**Table of densities for crystals that contain iron**

For 9 crystals that contain iron, the densities were calculated with PBEsol, using the unnamed plane-wave code, and are given in the following table. No calculation enters the mean atomic mass, which is given by the formula of each crystal.

```
crystal   structure  density (g/cm³)  mean atomic mass (u)
HfZrFe4       F-43m             10.0                    82
FeNi3         Fm-3m              9.0                    58
FeSb      rock salt              8.1                    89
FeGe           C2/m              8.1                    64
Fe3B           Pnma              8.0                    45
Fe2Si         P-3m1              7.4                    47
CaFe2As2     I4/mmm              6.4                    60
AlFe3B       P4/mmm              6.4                    41
Cr2FeS4      spinel              4.2                    41
```

A higher mean atomic mass goes, as a rule, with a higher density. A counterexample is provided by CaFe2As2 and Fe3B. The mean atomic mass is 60 u for CaFe2As2 and 45 u for Fe3B, so that of CaFe2As2 is higher. The density is 6.4 g/cm³ for CaFe2As2 and 8.0 g/cm³ for Fe3B, so that of CaFe2As2 is lower. Density equals mean atomic mass over volume per atom. The volume per atom is 15.7 Å³ for CaFe2As2 and 9.2 Å³ for Fe3B, and the larger volume of CaFe2As2 more than compensates for its heavier atoms. That is why CaFe2As2 is the less dense crystal.